What follows is a table of 7 films that contain fluorine. For each, the ionisation energy, electron affinity and minimum direct gap come from calculations with PBE+D3(BJ), carried out in CP2K 2026.2. The atomic positions and cell shapes come from an earlier relaxation with PBEsol, a different method from the one used for the values themselves.

| crystal | crystal structure | film | ionisation energy (eV) | electron affinity (eV) | minimum direct gap (eV) |
|---|---|---|---|---|---|
| Sr4H7F(001) | – | 14 Å, F at the surface | 4.13 | 1.0 | 3.136 |
| LaTeF(100) | P4/nmm | 10.6 Å | 4.25 | 3.0 | 1.288 |
| NaF(110) | rock salt | 9.8 Å | 6.22 | 1.3 | 4.929 |
| SrCa2F6(100) | I4/mmm | 7.8 Å | 6.69 | 0.9 | 5.797 |
| Ba3Cl5F(10-10) | – | 14 Å, F at the surface | 6.85 | 1.9 | 4.906 |
| SrCaF4(101) | P4/mmm | 12.9 Å | 7.83 | 1.2 | 6.687 |
| LiAgF4(001) | P2_1/c | 12.1 Å | 8.71 | 8.0 | 0.684 |

Crystals with a larger minimum direct gap tend to have a smaller electron affinity. One exception is NaF(110). Its minimum direct gap of 4.929 eV is larger than the 3.136 eV of Sr4H7F(001), but its electron affinity, at 1.3 eV, is larger than that of Sr4H7F(001), at 1.0 eV.